Calculated values of the maximum shift of a host atom, outward shift of the neighbours and defect formation energy for 14 point defects in crystals that contain silicon are summarized below. The calculations used PET-OMat-S as implemented in UPET 0.3.1.

```
crystal      crystal structure                                                                         defect  max. shift of a host atom (Å)  mean outward shift of neighbours (Å)  defect formation energy (eV)
Co2NiSi6                  Immm                                            Si-on-Co antisite, cell of 36 atoms                           0.16                                 0.143                          3.30
Si5Sn3                   P-43m                    Sn-on-Si antisite (next to 1 Si and 3 Sn), cell of 32 atoms                           0.18                                 0.171                          0.36
SiC                   wurtzite  C-on-Si antisite, −0.75% biaxial strain in the (0001) plane, cell of 48 atoms                           0.23                                -0.220                          3.55
Ti4Pt4SiGe3               Amm2                                     Ti vacancy (site 2 of 3), cell of 23 atoms                           0.03                                 0.014                          3.73
Co2Ni3Si10                R-3m                                                   Co vacancy, cell of 44 atoms                           0.20                                -0.107                          2.77
W2Si3Ge                   Amm2                                                   Ge vacancy, cell of 35 atoms                           0.16                                -0.047                          1.32
VSi2                    P6_422                                             V-on-Si antisite, cell of 27 atoms                           0.06                                 0.012                          2.48
TaSiC2                    P3m1                              Ta-on-Si antisite (site 1 of 3), cell of 36 atoms                           0.19                                 0.154                          0.04
Si3Ge7                     R3m                                     Si vacancy (site 1 of 3), cell of 29 atoms                           0.44                                -0.228                          2.76
Nb3WSi8                   Immm                                     Nb vacancy (site 2 of 2), cell of 35 atoms                           0.06                                 0.011                          4.73
MoSiGe                    I4mm                                            Si-on-Mo antisite, cell of 27 atoms                           0.07                                 0.049                          4.12
Si7Ge8Sn                    Cm                                     Si vacancy (site 6 of 7), cell of 31 atoms                           0.61                                -0.288                          2.23
Mg4Si3SnN8                  C2                              Sn-on-Mg antisite (site 1 of 3), cell of 32 atoms                           0.30                                 0.215                          3.94
ZnSiN2                    R-3m                                                   Si vacancy, cell of 27 atoms                           0.23                                 0.232                          6.63
```

No systematic connection between the outward shift of the neighbours and the defect formation energy is apparent in these results. The highest defect formation energy in the table belongs to the Si vacancy in ZnSiN2 (6.63 eV), and the lowest to the Ta-on-Si antisite in TaSiC2 (0.04 eV).

The defects are neutral, and their energies are given for atoms exchanged with the pure elements.